For each of 7 crystals that contain cadmium, the effective electron mass, density, minimum direct gap and effective hole mass were calculated with AM05 in VASP and entered in the table below.

```
crystal,structure,electron mass (mₑ),density (g/cm³),minimum direct gap (eV),hole mass (mₑ)
CdP2,Pna2_1,0.520,4.193,1.7,0.5
CdSb2,Pna2_1,0.112,5.551,0.6,0.3
Zn3CdTe2S2,Cmm2,0.110,5.216,0.8,0.2
Al4CdAs4S,R3m,0.125,3.933,1.5,0.3
CdTe,zinc blende,0.058,5.749,0.7,0.1
CdSe,zinc blende,0.056,5.566,0.6,0.1
CsYCdN2,P-4m2,0.238,4.956,1.4,1.7
```

Sorting the table by density shows the minimum direct gap decreasing for the most part. CdTe and CdSb2 do not fit the pattern. With 5.749 g/cm³, CdTe has a higher density than CdSb2 with 5.551 g/cm³, yet the minimum direct gap of CdTe (0.7 eV) is larger than that of CdSb2 (0.6 eV).